## Log entry: band gap and mean nearest-neighbour distance of crystals of three elements

Calculated values, r2SCAN in the unnamed code: band gap and mean nearest-neighbour distance for 7 crystals of three elements, one row per crystal. I took the mean atomic mass from the formula, not from the calculations.

```
crystal   structure  band gap (eV)  mean atomic mass (u)  mean nearest-neighbour distance (Å)
Si5Ge6Sn       P3m1           0.00                    58                                2.424
KDyTe2         R-3m           0.00                   114                                3.220
Al2AsP        P-3m1           0.00                    40                                2.561
Ga2In5N7        R3m           0.17                    58                                2.063
GaIn3N4        P3m1           0.28                    59                                2.074
InAgO2         R-3m           0.73                    64                                2.108
Si3GeC4        P3m1           2.15                    26                                1.896
```

I see a tendency for the mean nearest-neighbour distance to be smaller where the band gap is larger. Compare InAgO2 and Ga2In5N7. The band gap of InAgO2 is larger (0.73 eV against 0.17 eV), and still its mean nearest-neighbour distance is larger (2.108 Å against 2.063 Å).